## Work function and density of states near the Fermi level for a set of single layers

The table below lists work function and density of states near the Fermi level for 12 single layers. All values were calculated with rSCAN in GPAW 26.7.0. We used structures previously relaxed at the r2SCAN level.

| crystal | work function (eV) | DOS within 0.2 eV of the Fermi level (states/eV per atom) |
|---|---|---|
| ReWS4 | 4.285 | 0.53 |
| ReMoTe4 | 4.515 | 0.32 |
| ReMoS4 | 4.624 | 0.56 |
| WMoTe4 | 4.743 | 0.12 |
| NbMoTe4 | 5.106 | 0.39 |
| SiSn2Te4Se2 | 5.342 | 0.21 |
| GeSn2Te4Se2 | 5.474 | 0.33 |
| HfSn2Te4Se2 | 5.486 | 0.25 |
| ZrSn2Te4Se2 | 5.499 | 0.25 |
| Ti2Se3S | 5.548 | 0.22 |
| ReSnS4 | 5.730 | 0.14 |
| TaS2 | 6.141 | 0.77 |

No clear trend links the work function to the density of states near the Fermi level within this table. Among these crystals, TaS2 has the largest work function (6.141 eV) and ReWS4 the smallest (4.285 eV). On average, the work function is 4.747 eV for the 4 crystals that contain molybdenum and 5.438 eV for the others.